## Band gaps of crystals that contain cadmium

Using GPAW 26.7.0, the band gaps of the 13 crystals that contain cadmium collected in this table were computed with LDA. Prior to computing the properties, each structure was relaxed with HSE06. Unlike the other columns, the mean atomic mass comes from the formula alone, not from the calculations.

```
crystal      structure  mean atomic mass (u)  band gap (eV)
Lu2CdSiO6          R-3                    59          3.045
Mg2CdS3             Cc                    43          2.231
CdSiP2           I-42d                    51          1.244
MgCd5S6             Cm                    65          1.148
CdSnO3             R-3                    56          1.081
CdS           P4_2/mnm                    72          0.981
LiInCd2Se4       I-42m                    83          0.949
Cd2SnO4           Pbam                    58          0.502
GaCdCuS3            Cm                    57          0.194
GaCd2AuS4        I-42m                    77          0.173
CdCuAgSiTe4        I-4                   103          0.150
CdAg2SnTe3S         P1                   108          0.000
GaCdSbSe           R3m                    96          0.000
```

Close agreement in mean atomic mass between Lu2CdSiO6 (59 u) and Cd2SnO4 (58 u) is not matched by their band gap, which is 3.045 eV and 0.502 eV. Moving to entries with a higher mean atomic mass, one usually finds that the band gap is smaller. This does not hold for Lu2CdSiO6 compared with CdSnO3. With a higher mean atomic mass, 59 u versus 56 u, Lu2CdSiO6 nonetheless has a larger band gap, 3.045 eV versus 1.081 eV. A mean band gap of 0.122 eV is found for the 3 entries that contain gallium, while the remaining entries give 1.133 eV.

It should be kept in mind that such calculations do not tell whether every one of these crystals can be made. Several exist only on paper.